### Density of states near the Fermi level, density and volume per atom of crystals of three elements

Here, 11 crystals of three elements are listed with their density of states near the Fermi level, density and volume per atom. Each value was computed with PBE in GPAW 26.7.0.

```
crystal   structure  DOS within 0.2 eV of the Fermi level (states/eV per atom)  density (g/cm³)  volume per atom (Å³)
MnCoB          Fmmm                                                       0.82              7.8                   8.9
Mn2FeGe        Ama2                                                       0.77              8.2                  12.0
NaMnSb       P4/nmm                                                       0.62              4.6                  24.2
CaYAl8         Cmmm                                                       0.54              2.8                  20.6
LuGaSn         Imma                                                       0.52              8.6                  23.3
In2SbP         C222                                                       0.44              6.4                  24.6
Zn2AuSn2       Ccc2                                                       0.40              8.5                  22.0
AlCuPt2       I-4m2                                                       0.38             13.8                  14.4
Al2AgPd     Heusler                                                       0.21              7.2                  15.4
LaB2C2       P4/mbm                                                       0.20              5.3                  11.6
ScTaB4         Pmmm                                                       0.11              7.9                   9.4
```

The volume per atom does not show a clear connection to the density of states near the Fermi level here. The 3 crystals that contain manganese have a mean density of states near the Fermi level of 0.74 states/eV per atom. The other crystals have a mean density of states near the Fermi level of 0.35 states/eV per atom.